Listed below are the band gaps of 8 crystals of space group Cmcm. The numbers come from calculations with LDA as the method and VASP 6.6.1 as the code. All calculations start from structures that were relaxed earlier with r2SCAN. The column of mean atomic mass comes from the formula, not from the calculations.

| crystal | band gap (eV) | mean atomic mass (u) |
|---|---|---|
| CaBi2 | 0.00 | 152.7 |
| InI | 1.20 | 120.9 |
| Ca2AuN | 0.00 | 72.8 |
| ZrCu2 | 0.00 | 72.8 |
| Y2HfO5 | 4.07 | 54.5 |
| BiPO4 | 3.70 | 50.7 |
| BaSO4 | 5.42 | 38.9 |
| MgSO4 | 5.56 | 20.1 |

As a rule, where the mean atomic mass is higher, the band gap is smaller. Compare InI with Ca2AuN: although InI has the higher mean atomic mass, 120.9 u as opposed to 72.8 u, its band gap (1.20 eV) is larger than that of Ca2AuN (0.00 eV). The band gaps here were obtained with LDA, which usually gives smaller values than measurement.